The table lists mean nearest-neighbour distance and maximum zone-centre phonon frequency without LO shift for 6 crystals of three elements, all calculated with r2SCAN in VASP.

```
crystal          structure  mean nearest-neighbour distance (Å)  max. phonon at Γ, no LO shift (cm⁻¹)
B2SbAs                 R3m                               2.1213                                 676.2
TiGeO3    cubic perovskite                               2.0886                                 582.7
Sb2SeO2             I4/mmm                               2.4348                                 426.1
CdSiAs2              I-42d                               2.4366                                 386.2
Ga2SbAs3              P3m1                               2.5002                                 276.8
Hg3TeS2              I-4m2                               2.6321                                 244.7
```

A tendency is clear: where the mean nearest-neighbour distance is larger, the maximum zone-centre phonon frequency without LO shift is mostly lower. Against the trend, the maximum zone-centre phonon frequency without LO shift of B2SbAs (676.2 cm⁻¹) is higher than that of TiGeO3 (582.7 cm⁻¹), even though the mean nearest-neighbour distance of B2SbAs is larger, 2.1213 Å against 2.0886 Å. With 2.6321 Å, Hg3TeS2 has the largest mean nearest-neighbour distance in the table, while TiGeO3 has the smallest, 2.0886 Å.